Here are 12 crystals of space group Pmmm that contain selenium with their formation energy, maximum zone-centre phonon frequency without LO shift and lattice parameter a. Every value comes from a MACE-MPA-0 calculation run in MACE.

| crystal | formation energy (eV/atom) | max. phonon at Γ, no LO shift (cm⁻¹) | a (Å) |
|---|---|---|---|
| CaCuSeO | -1.12 | 364.29 | 3.8763 |
| Cd2Pb2Te3Se | -0.38 | 130.31 | 4.3953 |
| Na3InSe2 | -0.64 | 260.40 | 4.1893 |
| ZrHfSiSnSe8 | -0.62 | 269.55 | 3.8364 |
| Ca3SnSe4 | -1.62 | 201.96 | 4.2628 |
| Ge2Pb2Te3Se | -0.24 | 152.76 | 4.3854 |
| SiGeSn2Se8 | -0.05 | 222.01 | 3.9934 |
| Zn2Pb2Te3Se | -0.25 | 145.22 | 4.2700 |
| Si2GeSnSe8 | -0.04 | 261.64 | 3.8634 |
| Mg2Pb2Te3Se | -0.62 | 191.31 | 4.3669 |
| Ca3GeSe4 | -1.56 | 219.59 | 4.1855 |
| Sn2Pb2Te3Se | -0.39 | 123.93 | 4.5202 |

Of all the crystals here, Sn2Pb2Te3Se has the largest lattice parameter a (4.5202 Å) and ZrHfSiSnSe8 the smallest (3.8364 Å). Crystals with a higher maximum zone-centre phonon frequency without LO shift tend to have a smaller lattice parameter a, though not in every case.

Not every crystal fits. CaCuSeO has a maximum zone-centre phonon frequency without LO shift of 364.29 cm⁻¹ and ZrHfSiSnSe8 one of 269.55 cm⁻¹, so the maximum zone-centre phonon frequency without LO shift of CaCuSeO is higher. Yet the lattice parameter a of CaCuSeO is larger: 3.8763 Å against 3.8364 Å. Among the 3 crystals that contain silicon, the mean lattice parameter a is 3.8977 Å. The remaining crystals average 4.2724 Å.